Take 13 crystals that contain aluminium. Their maximum atomic spin moment and band gap on the k-point mesh were worked out with r2SCAN in VASP 6.6.1, and that is what the table shows. All crystal structures had been relaxed with PBE+U before these calculations were run. A gap below 0.1 eV counts as zero.

| crystal | max. spin moment of an atom (μB) | gap on the k-point mesh (eV) |
|---|---|---|
| CrAl3O6 (R3) | 2.88 | 3.4 |
| AlTl2NiF7 (Imma) | 1.78 | 3.2 |
| CrAl2F9 (P-3m1) | 2.84 | 3.1 |
| AlNiAg2F7 (Imma) | 1.77 | 2.2 |
| AlTl2CoF7 (Imma) | 2.78 | 2.0 |
| Ba2CrAlO5 (Imma) | 2.85 | 1.9 |
| NaCrAlO4 (P2_13) | 1.84 | 1.6 |
| Al2Ni3O6 (Pnnm) | 1.67 | 1.3 |
| SrV2Al2O7 (P1) | 1.82 | 1.1 |
| AlCo2F9 (C2) | 3.21 | 1.0 |
| Mn2Al2Bi2O9 (Pbam) | 3.70 | 1.0 |
| VAl2O5 (I4_1/amd) | 0.97 | 0.6 |
| NaMnAlO4 (P6_222) | 2.78 | 0.0 |

As far as this table goes, the maximum atomic spin moment and the band gap on the k-point mesh have no clear connection. If you run down the column, CrAl3O6 has the largest band gap on the k-point mesh at 3.4 eV, and NaMnAlO4 has the smallest at 0.0 eV.